### The mean nearest-neighbour distance and basal-plane product of resistivity and mean free path of crystals that contain aluminium

The table lists the mean nearest-neighbour distance and basal-plane product of resistivity and mean free path of 8 crystals that contain aluminium, calculated with r2SCAN in the unnamed plane-wave code.

| crystal | structure | mean nearest-neighbour distance (Å) | basal-plane product of resistivity and mean free path (×10⁻¹⁶ Ω m²) |
|---|---|---|---|
| NbAlC2 | P3m1 | 2.053 | 46.7 |
| Al4CuPt | I422 | 2.561 | 9.5 |
| Al2RhRu | P4/mmm | 2.569 | 10.1 |
| AlCu | R-3m | 2.587 | 7.1 |
| TaAlCoRu | P4mm | 2.596 | 10.9 |
| NbAlRh2 | P4/mmm | 2.623 | 8.3 |
| TiAl | P-3m1 | 2.781 | 8.3 |
| Zr2AlSb3 | P-4m2 | 2.913 | 16.1 |

No consistent trend connects the basal-plane product of resistivity and mean free path with the mean nearest-neighbour distance here. The mean nearest-neighbour distance spans from 2.053 Å for NbAlC2 to 2.913 Å for Zr2AlSb3.